**Density of states near the Fermi level, band gap and mean nearest-neighbour distance for a set of films that contain zinc**

The table lists the density of states near the Fermi level, band gap and mean nearest-neighbour distance of 6 films that contain zinc, calculated with r2SCAN in VASP.

| crystal | crystal structure | film | DOS within 0.2 eV of the Fermi level (states/eV per atom) | band gap (eV) | mean nearest-neighbour distance (Å) |
|---|---|---|---|---|---|
| ZnNi(110) | P4/mmm | 5.7 Å | 0.5 | 0.00 | 2.440 |
| ScZn(110) | CsCl type | 7.0 Å | 0.9 | 0.00 | 2.860 |
| ZnAl4Ni(100) | I422 | 12.1 Å | 0.4 | 0.00 | 2.435 |
| ZnRu2Ge(110) | P4/mmm | 8.4 Å | 1.2 | 0.00 | 2.545 |
| MgZn2(10-10) | P6_3/mmc | 4.5 Å | 0.3 | 0.00 | 2.673 |
| ZnCdPt2(110) | P4/mmm | 4.1 Å | 0.3 | 0.00 | 2.699 |

Within this set, the density of states near the Fermi level does not follow the mean nearest-neighbour distance in any clear way. The mean nearest-neighbour distance ranges from 2.435 Å for ZnAl4Ni(100) to 2.860 Å for ScZn(110).